The following 8 crystals that contain tin were calculated with SevenNet-0, using SevenNet. For each crystal the table shows the mean nearest-neighbour distance and formation energy.

| crystal | structure | mean nearest-neighbour distance (Å) | formation energy (eV/atom) |
|---|---|---|---|
| Ge2Sn2TeSe3 | P4/mmm | 2.97 | -0.2724 |
| Cu2AgSn | P2_1/m | 2.68 | 0.0187 |
| Cu2ZnSnSe4 | I-42m | 2.46 | -0.4090 |
| HfCd2SnO6 | Cm | 2.08 | -1.9417 |
| Zn4SnO5 | R3m | 2.03 | -1.3425 |
| Cd2SiSnN4 | Pc | 1.97 | -0.1504 |
| SnSiO4 | Pmn2_1 | 1.88 | -2.0290 |
| CaSiSnO5 | C2/c | 1.81 | -2.5402 |

Crystals with a higher formation energy mostly have a larger mean nearest-neighbour distance as well, though this is a tendency and not a strict rule. Compare Cd2SiSnN4 with Cu2ZnSnSe4. Although Cd2SiSnN4 has the higher formation energy (-0.1504 eV/atom versus -0.4090 eV/atom), its mean nearest-neighbour distance of 1.97 Å is smaller than the 2.46 Å of Cu2ZnSnSe4. Ge2Sn2TeSe3 has the largest mean nearest-neighbour distance in the table (2.97 Å), and CaSiSnO5 the smallest (1.81 Å).